This table shows the density of states near the Fermi level and net spin moment per atom of 13 crystals that contain silicon. None of the values is measured: all were calculated in GPAW 26.7.0 with LDA. These calculations start from structures that had been relaxed with PBEsol, not with the method used for the values themselves.

```json
[
  {"crystal": "Hf3Co3Si2Ge", "structure": "P-6", "DOS within 0.2 eV of the Fermi level (states/eV per atom)": 0.676, "net moment per atom (μB)": 0.00},
  {"crystal": "MnNi2Si", "structure": "Heusler", "DOS within 0.2 eV of the Fermi level (states/eV per atom)": 0.710, "net moment per atom (μB)": 0.88},
  {"crystal": "CrCdSi", "structure": "C2", "DOS within 0.2 eV of the Fermi level (states/eV per atom)": 0.743, "net moment per atom (μB)": 0.00},
  {"crystal": "FeCo3Si4", "structure": "R3", "DOS within 0.2 eV of the Fermi level (states/eV per atom)": 0.759, "net moment per atom (μB)": 0.00},
  {"crystal": "SrMnSi", "structure": "P4/nmm", "DOS within 0.2 eV of the Fermi level (states/eV per atom)": 0.788, "net moment per atom (μB)": 0.62},
  {"crystal": "HfVSiC", "structure": "R3m", "DOS within 0.2 eV of the Fermi level (states/eV per atom)": 0.799, "net moment per atom (μB)": 0.02},
  {"crystal": "Co3Pd3Si2Ge", "structure": "Pm", "DOS within 0.2 eV of the Fermi level (states/eV per atom)": 0.852, "net moment per atom (μB)": 0.16},
  {"crystal": "Nb3Co3SiGe2", "structure": "P-62m", "DOS within 0.2 eV of the Fermi level (states/eV per atom)": 0.937, "net moment per atom (μB)": 0.06},
  {"crystal": "Co3Pd2RuSi3", "structure": "Amm2", "DOS within 0.2 eV of the Fermi level (states/eV per atom)": 0.997, "net moment per atom (μB)": 0.07},
  {"crystal": "Co3W3SiGe2", "structure": "P-62m", "DOS within 0.2 eV of the Fermi level (states/eV per atom)": 1.350, "net moment per atom (μB)": 0.03},
  {"crystal": "VNiSi", "structure": "half-Heusler", "DOS within 0.2 eV of the Fermi level (states/eV per atom)": 1.384, "net moment per atom (μB)": 0.27},
  {"crystal": "CoMoSi", "structure": "half-Heusler", "DOS within 0.2 eV of the Fermi level (states/eV per atom)": 1.496, "net moment per atom (μB)": 0.00},
  {"crystal": "CeCoSi", "structure": "P4/nmm", "DOS within 0.2 eV of the Fermi level (states/eV per atom)": 2.311, "net moment per atom (μB)": 0.32}
]
```

On average, the net spin moment per atom is 0.08 μB for the 8 crystals that contain cobalt and 0.36 μB for the rest. The net spin moment per atom and the density of states near the Fermi level seem to vary independently of each other in this table.